Below are the lattice parameter b, mean nearest-neighbour distance and density of 10 crystals of space group P-1. All values were calculated with PBE using the unnamed plane-wave code.

| crystal | b (Å) | mean nearest-neighbour distance (Å) | density (g/cm³) |
|---|---|---|---|
| NaWH3O | 5.0089 | 1.907 | 5.698 |
| NaVH3O | 5.1012 | 1.855 | 2.337 |
| NaTaH3O | 5.1175 | 1.953 | 5.240 |
| LiNbH3O | 5.1178 | 1.903 | 3.171 |
| NaLiCu2O4 | 5.1838 | 1.950 | 4.146 |
| La2MnSiO6 | 5.4802 | 1.969 | 6.397 |
| Gd4LuSc3O12 | 5.8140 | 2.147 | 7.175 |
| Li2BiAsCl12 | 6.8332 | 2.440 | 2.881 |
| LaMnFeIr2As12 | 7.3608 | 2.435 | 8.270 |
| LaMnCuIr2As12 | 7.4559 | 2.480 | 8.025 |

The largest mean nearest-neighbour distance in the table belongs to LaMnCuIr2As12 (2.480 Å), the smallest to NaVH3O (1.855 Å). In most cases, the crystals whose mean nearest-neighbour distance is larger also have a larger lattice parameter b. Against the tendency, NaWH3O has a larger mean nearest-neighbour distance than NaVH3O (1.907 Å against 1.855 Å) and still a lattice parameter b that is smaller, 5.0089 Å against 5.1012 Å.